Using MACE 0.3.16 and MACE-MPA-0, we determined the minimum optical phonon frequency and longitudinal speed of sound of 19 crystals of three elements. The table summarizes these results.

```
crystal   structure  min. optical phonon at Γ (cm⁻¹)  longitudinal speed of sound (km/s)
Al4PN3        P-43m                           215.64                                9.10
HfTa2C3      I4/mmm                           125.60                                6.87
Al4CoRh      P4/mmm                           121.37                                6.86
IrRu3O8        P2/m                           100.50                                6.59
CoNi2Ru        Cmmm                           100.51                                6.30
TaW2N3           Cm                           112.56                                6.20
TiRu2W       P4/mmm                            98.88                                5.97
Sr3Cu2O5       Immm                            79.92                                5.74
Mn2Ni9Pt     P4/mmm                            88.60                                5.71
AlNiCu2        P3m1                            91.94                                5.35
CdCo6Ge6     P6/mmm                           -47.84                                5.25
MnFeCo2        Imm2                           108.00                                5.16
CoCuPd        P-3m1                            52.49                                5.12
NbNiPt         Imm2                           118.60                                5.02
Ta2Hg2O7      Fd-3m                            30.37                                4.97
Fe2PdPt        Pmmm                            92.90                                4.92
Ca4SbAs        I4mm                            73.86                                4.56
Mg4TeSe3        R3m                            34.84                                4.54
Y4P2Se3       P-6m2                           -28.90                                4.15
```

Of the crystals listed, Al4PN3 had the highest longitudinal speed of sound (9.10 km/s) and Y4P2Se3 the lowest (4.15 km/s). In general, a higher longitudinal speed of sound went together with a higher minimum optical phonon frequency, although not in every case. The comparison of Sr3Cu2O5 with NbNiPt ran counter to this: a longitudinal speed of sound of 5.74 km/s against 5.02 km/s came with a minimum optical phonon frequency of 79.92 cm⁻¹ against 118.60 cm⁻¹, so the minimum optical phonon frequency of Sr3Cu2O5 was lower. CdCo6Ge6 and Fe2PdPt also departed from the trend. Although the longitudinal speed of sound of CdCo6Ge6 (5.25 km/s) was higher than that of Fe2PdPt (4.92 km/s), the minimum optical phonon frequency of CdCo6Ge6 was lower, at -47.84 cm⁻¹ compared with 92.90 cm⁻¹. A close match in longitudinal speed of sound between AlNiCu2 (5.35 km/s) and CdCo6Ge6 (5.25 km/s) was not reflected in the minimum optical phonon frequency, which was 91.94 cm⁻¹ and -47.84 cm⁻¹, respectively. Negative entries in the phonon frequency table stood for imaginary frequencies. These indicated that the structure, as given, was not a stable form.